For 8 films with (110) faces, VASP 6.6.1 calculations at the PBEsol level give the band gap, electron affinity and ionisation energy shown below. The geometries come from an earlier relaxation with LDA.

| crystal | crystal structure | film | band gap (eV) | electron affinity (eV) | ionisation energy (eV) |
|---|---|---|---|---|---|
| GaAs(110) | Pa-3 | 12.2 Å | 0.21 | 4.382 | 4.6 |
| ZnGeAs2(110) | – | 8 Å, As at the surface | 0.32 | 4.582 | 4.9 |
| Zn2Ge2As3P(110) | – | 8 Å, P at the surface | 0.40 | 4.649 | 5.0 |
| AlAgTe2(110) | I-42d | 13.2 Å | 1.39 | 3.948 | 5.3 |
| ZrO2(110) | I4_1/amd | 7.0 Å | 3.33 | 2.501 | 5.8 |
| RbKCl2(110) | P4/mmm | 9.4 Å | 4.96 | 1.097 | 6.1 |
| SrF2(110) | fluorite | 10.0 Å | 5.61 | 0.814 | 6.4 |
| TiO2(110) | rutile | 9.6 Å | 1.44 | 5.972 | 7.4 |

As electron affinity rises, band gap mostly falls. TiO2(110) and GaAs(110) break the pattern. The electron affinity of TiO2(110) is larger (5.972 eV against 4.382 eV), but its band gap is larger (1.44 eV against 0.21 eV).